**Films with (100) faces: density of states near the Fermi level and mean nearest-neighbour distance**

This table gives calculated density of states near the Fermi level and mean nearest-neighbour distance of 16 films with (100) faces. The calculations were done with PBE in the unnamed code.

```json
[
  {"crystal": "BaCa5(100)", "crystal structure": "C2/m", "film": "9.8 Å", "DOS within 0.2 eV of the Fermi level (states/eV per atom)": 1.563, "mean nearest-neighbour distance (Å)": 3.8687},
  {"crystal": "NiPt(100)", "crystal structure": "C2/m", "film": "17.4 Å", "DOS within 0.2 eV of the Fermi level (states/eV per atom)": 1.550, "mean nearest-neighbour distance (Å)": 2.5980},
  {"crystal": "NbMo5(100)", "crystal structure": "P2/m", "film": "5.5 Å", "DOS within 0.2 eV of the Fermi level (states/eV per atom)": 1.211, "mean nearest-neighbour distance (Å)": 2.5321},
  {"crystal": "Zr2Au(100)", "crystal structure": "I4/mmm", "film": "9.9 Å", "DOS within 0.2 eV of the Fermi level (states/eV per atom)": 1.006, "mean nearest-neighbour distance (Å)": 2.9221},
  {"crystal": "ZrTi2O(100)", "crystal structure": "Cmmm", "film": "9.3 Å", "DOS within 0.2 eV of the Fermi level (states/eV per atom)": 0.972, "mean nearest-neighbour distance (Å)": 2.1387},
  {"crystal": "LaNiSi(100)", "crystal structure": "I4_1md", "film": "8.4 Å", "DOS within 0.2 eV of the Fermi level (states/eV per atom)": 0.848, "mean nearest-neighbour distance (Å)": 2.5401},
  {"crystal": "Ti2N(100)", "crystal structure": "rutile", "film": "14.9 Å", "DOS within 0.2 eV of the Fermi level (states/eV per atom)": 0.826, "mean nearest-neighbour distance (Å)": 2.0606},
  {"crystal": "TaMn(100)", "crystal structure": "Cmmm", "film": "8.0 Å", "DOS within 0.2 eV of the Fermi level (states/eV per atom)": 0.761, "mean nearest-neighbour distance (Å)": 2.5413},
  {"crystal": "VAl3(100)", "crystal structure": "I4/mmm", "film": "5.7 Å", "DOS within 0.2 eV of the Fermi level (states/eV per atom)": 0.750, "mean nearest-neighbour distance (Å)": 2.6629},
  {"crystal": "CoNiSiGe(100)", "crystal structure": "P2_1", "film": "13.7 Å", "DOS within 0.2 eV of the Fermi level (states/eV per atom)": 0.456, "mean nearest-neighbour distance (Å)": 2.3117},
  {"crystal": "Ta2Pt6Si3Ge(100)", "crystal structure": "–", "film": "8 Å, Ta at the surface", "DOS within 0.2 eV of the Fermi level (states/eV per atom)": 0.441, "mean nearest-neighbour distance (Å)": 2.4913},
  {"crystal": "NiPb3P4(100)", "crystal structure": "I-42m", "film": "8.9 Å", "DOS within 0.2 eV of the Fermi level (states/eV per atom)": 0.436, "mean nearest-neighbour distance (Å)": 2.3929},
  {"crystal": "HfTi5N6(100)", "crystal structure": "C2/m", "film": "6.5 Å", "DOS within 0.2 eV of the Fermi level (states/eV per atom)": 0.380, "mean nearest-neighbour distance (Å)": 2.0953},
  {"crystal": "HfWO4(100)", "crystal structure": "P-1", "film": "15.0 Å", "DOS within 0.2 eV of the Fermi level (states/eV per atom)": 0.318, "mean nearest-neighbour distance (Å)": 2.0291},
  {"crystal": "TiVO4(100)", "crystal structure": "Pmn2_1", "film": "5.8 Å", "DOS within 0.2 eV of the Fermi level (states/eV per atom)": 0.235, "mean nearest-neighbour distance (Å)": 1.7731},
  {"crystal": "AlBP2(100)", "crystal structure": "C2/m", "film": "5.9 Å", "DOS within 0.2 eV of the Fermi level (states/eV per atom)": 0.164, "mean nearest-neighbour distance (Å)": 2.0112}
]
```

Mean nearest-neighbour distance and density of states near the Fermi level mostly change together, with larger mean nearest-neighbour distances going along with higher densities of states near the Fermi level. Compare VAl3(100) and NbMo5(100). With 2.6629 Å, the mean nearest-neighbour distance of VAl3(100) is larger than the 2.5321 Å of NbMo5(100), yet its density of states near the Fermi level, 0.750 states/eV per atom, is lower than 1.211 states/eV per atom.